Calculated values of formation energy and elastic constant C12 across crystals that contain indium

For 6 crystals that contain indium, we report the formation energy and elastic constant C12 as obtained from calculations with optB88-vdW, run in VASP 6.6.1.

| crystal | formation energy (eV/atom) | C12 (GPa) |
|---|---|---|
| Ta3In (P4/mmm) | 0.0692 | 140.7 |
| InP (zinc blende) | -0.2249 | 46.8 |
| YIn3 (Cu3Au type) | -0.4388 | 40.5 |
| InMo3 (P4/mmm) | 0.2773 | 151.7 |
| Ga2InSbAs2 (P3m1) | -0.2090 | 32.8 |
| LiInAg2 (Heusler) | -0.2158 | 60.0 |

The elastic constant C12 is highest for InMo3, with 151.7 GPa, and lowest for Ga2InSbAs2, with 32.8 GPa. As a rule, though not without exceptions, the crystals whose formation energy is higher are also those whose elastic constant C12 is higher. One departure from this trend is Ga2InSbAs2: its formation energy of -0.2090 eV/atom is higher than that of InP (-0.2249 eV/atom), yet its elastic constant C12, 32.8 GPa, is lower than the 46.8 GPa of InP.